In this exercise we work with 9 crystals that contain gold, whose density of states near the Fermi level and formation energy were computed at the PBEsol level in CP2K. Mean atomic masses need no calculation of this kind, since they follow from the formula.

| crystal | structure | DOS within 0.2 eV of the Fermi level (states/eV per atom) | formation energy (eV/atom) | mean atomic mass (u) |
|---|---|---|---|---|
| Au2Bi | P6_3/mmc | 0.4 | 0.1346 | 201 |
| AuBiSe4 | P2/m | 0.2 | −0.1362 | 120 |
| Ag3Au3Pb2 | R3m | 0.3 | 0.1068 | 166 |
| Au5Sn | C2 | 0.3 | −0.0384 | 184 |
| MgAuSn | half-Heusler | 0.3 | −0.4138 | 113 |
| ZrAuSiAs | P4/nmm | 0.2 | −0.5656 | 98 |
| Au5Sn | R32 | 0.3 | −0.0327 | 184 |
| In2Cu2Au | P3m1 | 0.3 | −0.0859 | 111 |
| Au2Sn | P6_3/mmc | 0.3 | 0.0175 | 171 |

Of all entries, Au2Bi shows the highest formation energy (0.1346 eV/atom), while ZrAuSiAs shows the lowest (−0.5656 eV/atom). If the rows are compared pairwise, the one with the higher formation energy usually also has the higher mean atomic mass. Ag3Au3Pb2 runs against this trend. Its formation energy is higher than that of Au5Sn (C2) (0.1068 eV/atom against −0.0384 eV/atom), yet its mean atomic mass is lower (166 u against 184 u).